Each row is one of 18 crystals of the WC type, with its calculated lattice parameter c, maximum zone-centre phonon frequency without LO shift and formation energy. The method was PBEsol, and the program was GPAW.

```
crystal  c (Å)  max. phonon at Γ, no LO shift (cm⁻¹)  formation energy (eV/atom)
HgPb     5.267                                  90.0                       0.002
MoP      3.173                                 412.4                      −0.762
TiCu     4.527                                 252.7                       0.098
MgPb     5.120                                 184.4                      −0.054
AgMo     4.880                                 202.0                       0.488
NiMo     4.244                                 263.4                       0.128
WC       2.828                                 624.3                      −0.249
NbAl     4.606                                 341.1                      −0.176
TaN      2.873                                 558.3                      −1.331
MoC      2.804                                 612.0                      −0.224
MoN      2.824                                 513.1                      −0.520
WP       3.196                                 406.9                      −0.494
TaP      3.321                                 368.3                      −1.023
TaAs     3.462                                 251.3                      −0.604
ZnAl     4.572                                 245.9                       0.063
YNb      5.232                                 152.6                       0.492
VN       2.632                                 607.6                      −1.326
TaAl     4.600                                 335.4                      −0.179
```

The highest formation energy belongs to YNb (0.492 eV/atom), and the lowest formation energy to TaN (−1.331 eV/atom). Lattice parameter c and formation energy go together, as a rule. A larger lattice parameter c mostly comes with a higher formation energy. TaP breaks the tendency. With 3.321 Å, its lattice parameter c is larger than the 2.804 Å of MoC. Its formation energy of −1.023 eV/atom is lower than the −0.224 eV/atom of MoC. Compare also MgPb and NiMo. MgPb has the larger lattice parameter c: 5.120 Å, while NiMo has 4.244 Å. Its formation energy is nevertheless lower: −0.054 eV/atom, while NiMo has 0.128 eV/atom. Down one group of the periodic table: TaN −1.331 eV/atom, TaP −1.023 eV/atom, TaAs −0.604 eV/atom. The formation energy rises at each step. The crystals that contain nitrogen, 3 of them, have a mean formation energy of −1.059 eV/atom. For those that do not, it is −0.166 eV/atom. WC and TaN match in lattice parameter c (2.828 Å, 2.873 Å) but not in formation energy (−0.249 eV/atom, −1.331 eV/atom).